Crystals that contain iridium: density, formation energy and bulk modulus

The values of density, formation energy and bulk modulus in this table are calculated, not measured. They come from MACE-MPA-0 runs in MACE for 11 crystals that contain iridium. The mean atomic mass is given for reference. It follows from the formula alone.

| crystal | density (g/cm³) | formation energy (eV/atom) | mean atomic mass (u) | bulk modulus (GPa) |
|---|---|---|---|---|
| Rb4AuIrC4 (P-3m1) | 4.8 | 0.028 | 78 | 36.3 |
| Ag3Ir3Sb2 (P4mm) | 13.4 | 0.149 | 143 | 106.4 |
| PdIrRuSi6 (P3m1) | 6.7 | -0.341 | 63 | 164.1 |
| CoIr2RuSi8 (Cmmm) | 7.2 | -0.432 | 64 | 169.2 |
| NiIrSi2 (Pmn2_1) | 9.5 | -0.615 | 77 | 191.2 |
| Al3CoIr2 (P-3m1) | 11.0 | -0.832 | 87 | 227.2 |
| Al2PtIr (P4/mmm) | 12.9 | -0.940 | 110 | 241.8 |
| PdIr (P4/mmm) | 16.9 | 0.196 | 149 | 260.9 |
| CoNiIr2Ru4 (Pmmn) | 14.1 | 0.070 | 113 | 311.6 |
| FeCoIr6 (P4/mmm) | 19.0 | 0.000 | 159 | 325.9 |
| IrRu5 (R32) | 13.8 | -0.033 | 116 | 377.0 |

Where the bulk modulus is higher, the density is mostly higher too. NiIrSi2 has a higher bulk modulus than Ag3Ir3Sb2, at 191.2 GPa against 106.4 GPa. Yet its density is lower, at 9.5 g/cm³ against 13.4 g/cm³. Of all entries, IrRu5 shows the highest bulk modulus (377.0 GPa). The lowest bulk modulus belongs to Rb4AuIrC4 (36.3 GPa).

Whether each of these crystals can be made is not shown by the calculations. Some are known only in theory.